### Elastic constant C13, elastic constant C11 and mean nearest-neighbour distance for crystals of space group R-3m that contain bromine

This page collects calculated elastic constant C13, elastic constant C11 and mean nearest-neighbour distance for 6 crystals of space group R-3m that contain bromine. The calculations used MACE-MPA-0 as implemented in MACE.

| crystal | C13 (GPa) | C11 (GPa) | mean nearest-neighbour distance (Å) |
|---|---|---|---|
| Mg2PBr | 21.67 | 100.73 | 2.70 |
| Mg2AsBr | 19.24 | 84.44 | 2.76 |
| Zn2AsBr | 32.02 | 68.06 | 2.67 |
| Hg2AsBr | 33.71 | 54.61 | 2.91 |
| Mg2SbBr | 20.83 | 52.77 | 2.91 |
| Mg2BiBr | 24.42 | 38.52 | 2.97 |

At the two ends of the mean nearest-neighbour distance range are Mg2BiBr, with 2.97 Å, and Zn2AsBr, with 2.67 Å. The elastic constant C11 and the mean nearest-neighbour distance tend to move in opposite directions: where the elastic constant C11 is higher, the mean nearest-neighbour distance is usually smaller. The tendency does not hold for Mg2PBr and Zn2AsBr. With an elastic constant C11 of 100.73 GPa against 68.06 GPa, Mg2PBr still has a mean nearest-neighbour distance of 2.70 Å, which is larger than the 2.67 Å of Zn2AsBr. Going down the group, the mean nearest-neighbour distance rises at each step: Mg2PBr 2.70 Å, Mg2AsBr 2.76 Å, Mg2SbBr 2.91 Å, Mg2BiBr 2.97 Å.